### Results for crystals of space group I4_1/amd: maximum atomic spin moments

In the table below are the maximum atomic spin moments of 12 crystals of space group I4_1/amd. These values were not taken from elsewhere but calculated by us with r2SCAN in VASP. All calculations start from structures that had previously been relaxed with PBE+U. Unlike the other columns, the mean atomic mass was not calculated but taken from the formula of each crystal.

```
crystal    mean atomic mass (u)  max. spin moment of an atom (μB)
Fe2Tc2O7                     38                              3.86
Co2Hg2OF6                    59                              2.80
Mg2VO4                       23                              0.97
FeAg2F5                      46                              4.13
CdNi2O4                      42                              0.93
Nb2Ni2O7                     38                              1.74
ZnCr2O4                      33                              2.86
Mn2Tc2O7                     38                              4.50
FeRh2O4                      47                              3.60
FeAl2O4                      25                              3.57
Ni2SbO5                      40                              1.43
Lu2Cr2O7                     51                              2.10
```

No consistent trend links the mean atomic mass to the maximum atomic spin moment across these crystals. The maximum atomic spin moment ranges from 0.93 μB for CdNi2O4 up to 4.50 μB for Mn2Tc2O7.